Below are densities of states near the Fermi level of 12 crystals that contain carbon. None of the values is measured. They were computed in Quantum ESPRESSO 7.5 with PBE. The formula determines the mean atomic mass. No calculation was involved.

```json
[
  {"crystal": "Si3Sn2C3 (R3m)", "mean atomic mass (u)": 45, "DOS within 0.2 eV of the Fermi level (states/eV per atom)": 0.215},
  {"crystal": "Zr5C2N3 (R-3m)", "mean atomic mass (u)": 52, "DOS within 0.2 eV of the Fermi level (states/eV per atom)": 0.255},
  {"crystal": "Hf3Nb2C5 (I4/mmm)", "mean atomic mass (u)": 78, "DOS within 0.2 eV of the Fermi level (states/eV per atom)": 0.278},
  {"crystal": "ZrTa2C3 (Immm)", "mean atomic mass (u)": 82, "DOS within 0.2 eV of the Fermi level (states/eV per atom)": 0.294},
  {"crystal": "HfWC (P3m1)", "mean atomic mass (u)": 125, "DOS within 0.2 eV of the Fermi level (states/eV per atom)": 0.322},
  {"crystal": "Zr5CN4 (R-3m)", "mean atomic mass (u)": 52, "DOS within 0.2 eV of the Fermi level (states/eV per atom)": 0.337},
  {"crystal": "Hf2Ti2CN3 (Pmm2)", "mean atomic mass (u)": 63, "DOS within 0.2 eV of the Fermi level (states/eV per atom)": 0.369},
  {"crystal": "TiNbCN (P4/mmm)", "mean atomic mass (u)": 42, "DOS within 0.2 eV of the Fermi level (states/eV per atom)": 0.380},
  {"crystal": "Ta2NbMo2C5 (I4/mmm)", "mean atomic mass (u)": 71, "DOS within 0.2 eV of the Fermi level (states/eV per atom)": 0.408},
  {"crystal": "TaNb3C2N2 (R-3m)", "mean atomic mass (u)": 64, "DOS within 0.2 eV of the Fermi level (states/eV per atom)": 0.411},
  {"crystal": "NbWMoC3 (Amm2)", "mean atomic mass (u)": 68, "DOS within 0.2 eV of the Fermi level (states/eV per atom)": 0.491},
  {"crystal": "Sr2ZrAs4C (C2/m)", "mean atomic mass (u)": 72, "DOS within 0.2 eV of the Fermi level (states/eV per atom)": 0.508}
]
```

For density of states near the Fermi level, Sr2ZrAs4C leads with 0.508 states/eV per atom. Si3Sn2C3 comes last with 0.215 states/eV per atom. Knowing the density of states near the Fermi level of a crystal here says little about its mean atomic mass. Not all of these crystals are known to be makeable. The calculations do not settle this. Some exist only on paper.